For this exercise I calculated the maximum atomic spin moment, volume per atom and formation energy of 8 crystals of three elements with PBE+U, running VASP, and collected the results in the table below. Only the mean atomic mass is not a calculated result here. The formula determines it.

| crystal | max. spin moment of an atom (μB) | volume per atom (Å³) | mean atomic mass (u) | formation energy (eV/atom) |
|---|---|---|---|---|
| KCo3F7 (C2/c) | 2.8 | 13.3 | 31.72 | -2.44 |
| Fe11CuO16 (C2) | 4.3 | 11.3 | 33.35 | -1.60 |
| MnNi2O3 (Immm) | 4.6 | 10.0 | 36.72 | -1.48 |
| BaNiF4 (Cmc2_1) | 1.8 | 15.1 | 45.34 | -3.29 |
| Ba3VF10 (Cmcm) | 1.0 | 15.7 | 46.64 | -3.78 |
| Mn3TlO4 (Fm-3m) | 4.2 | 14.2 | 54.15 | -1.53 |
| Eu2Zn5In (Cmcm) | 6.8 | 22.7 | 93.20 | -0.27 |
| EuCr4Tl8 (I4/mmm) | 6.8 | 24.9 | 153.46 | 0.34 |

Of all entries, EuCr4Tl8 has the highest formation energy, at 0.34 eV/atom, and Ba3VF10 the lowest, at -3.78 eV/atom. On the whole, maximum atomic spin moment rises with formation energy in this table, though not in every case. Among the exceptions I count Mn3TlO4 and Fe11CuO16. Here the crystal with the higher formation energy, Mn3TlO4 (-1.53 eV/atom against -1.60 eV/atom), has the smaller maximum atomic spin moment (4.2 μB against 4.3 μB).